Here are degree of spin polarisation near the Fermi level and mean nearest-neighbour distance for 6 crystals of space group Amm2. All values come from PBE calculations run in SIESTA.

| crystal | degree of spin polarisation (%) | mean nearest-neighbour distance (Å) |
|---|---|---|
| CoPd3Ge2 | 53.7 | 2.55 |
| Fe2CoPd3 | 74.0 | 2.61 |
| TiTaAl3Co | 28.8 | 2.70 |
| VWO5 | 78.9 | 1.88 |
| TiAl3CoW | 28.1 | 2.68 |
| CoNi2Pd3 | 80.6 | 2.58 |

- Of all crystals in the table, TiTaAl3Co has the largest mean nearest-neighbour distance (2.70 Å) and VWO5 the smallest mean nearest-neighbour distance (1.88 Å).
- Degree of spin polarisation near the Fermi level and mean nearest-neighbour distance tend to move in opposite directions here: where the degree of spin polarisation near the Fermi level is higher, the mean nearest-neighbour distance is mostly smaller.
- Not every pair follows it. For Fe2CoPd3 the degree of spin polarisation near the Fermi level is 74.0 % and for CoPd3Ge2 it is 53.7 %, but the mean nearest-neighbour distance of Fe2CoPd3 (2.61 Å) is larger than that of CoPd3Ge2 (2.55 Å).